## Calculated electron affinity, band gap and ionisation energy for films that contain phosphorus

We now look at 12 films that contain phosphorus. Their electron affinity, band gap and ionisation energy, as given below, come from PW91 calculations carried out in GPAW 26.7.0. The crystal structures used here had been relaxed beforehand with PBEsol.

```
crystal           crystal structure    film  electron affinity (eV)  band gap (eV)  ionisation energy (eV)
GaPO4(100)                      I-4   7.4 Å                    5.38            3.2                    8.62
In3As2P(010)                   Imm2   6.4 Å                    4.42            0.5                    4.96
Al2AsP(11-20)                   R3m  17.8 Å                    4.36            1.0                    5.37
In3AsP2(11-20)                 P3m1  10.5 Å                    4.12            1.0                    5.09
GaInBP3(11-20)                 P3m1   7.5 Å                    4.12            1.0                    5.08
AlInP2(11-20)                  P3m1  18.0 Å                    3.98            1.3                    5.29
Ga2InAs2P(11-20)               P3m1   8.1 Å                    3.97            1.1                    5.12
AlGa2As2P(100)                I-4m2   4.0 Å                    3.78            1.7                    5.46
GaAlP2(010)                  Pmc2_1   6.7 Å                    3.78            1.8                    5.56
Al2GaAsP2(11-20)               P3m1   3.9 Å                    3.77            2.0                    5.78
ZnP2(001)                  P4_12_12   4.6 Å                    3.52            1.5                    5.06
Al2SbP(11-20)                   R3m   4.1 Å                    3.52            1.9                    5.40
```

The ionisation energy ranges from 4.96 eV for In3As2P(010) up to 8.62 eV for GaPO4(100). Crystals with a larger band gap mostly have a higher ionisation energy as well, although this is a tendency rather than a strict rule. Compare ZnP2(001) with Al2AsP(11-20). Although the band gap of ZnP2(001) (1.5 eV) is larger than that of Al2AsP(11-20) (1.0 eV), the ionisation energy of ZnP2(001) (5.06 eV) is lower than that of Al2AsP(11-20) (5.37 eV).